We calculated the volume per atom, Poisson's ratio and Young's modulus of 18 crystals of space group Pmmm with PET-OMAD-S, using UPET. The results are collected in the table.

| crystal | volume per atom (Å³) | Poisson's ratio | Young's modulus (GPa) |
|---|---|---|---|
| Si3GeO8 | 8.2 | 0.2217 | 449.63 |
| HfNbB4 | 9.4 | 0.1802 | 476.20 |
| W2SiGeO8 | 10.0 | 0.2805 | 332.40 |
| V2SiGe | 13.3 | 0.3107 | 190.56 |
| Al5Ru | 14.9 | 0.3023 | 137.28 |
| ZrTi3Si4 | 15.0 | 0.3540 | 111.35 |
| ZrVSi2 | 15.0 | 0.3170 | 154.60 |
| Al5Cu | 15.2 | 0.3448 | 81.78 |
| TiNbAl12W2 | 15.2 | 0.2332 | 204.02 |
| ZrMoSi2 | 15.7 | 0.3112 | 182.11 |
| Nb3Al5 | 16.1 | 0.2427 | 198.91 |
| Hf2TaNbSi4 | 16.3 | 0.3482 | 140.56 |
| ZrTaSi2 | 16.4 | 0.3433 | 145.22 |
| ZrNbSi2 | 16.5 | 0.3448 | 139.30 |
| ZrTiSiGe | 16.5 | 0.3626 | 98.96 |
| In3Ag12Au | 17.4 | 0.3712 | 79.84 |
| LiLaCdSbAs | 23.3 | 0.3123 | 58.35 |
| GaIn3Te4 | 28.0 | 0.3283 | 48.21 |

The Poisson's ratio and the Young's modulus mostly moved in opposite directions: where the Poisson's ratio was higher, the Young's modulus was usually lower. An exception to this was found in Hf2TaNbSi4 compared with LiLaCdSbAs: 0.3482 against 0.3123 for the Poisson's ratio, which is higher for Hf2TaNbSi4, but 140.56 GPa against 58.35 GPa for the Young's modulus, which is higher for Hf2TaNbSi4.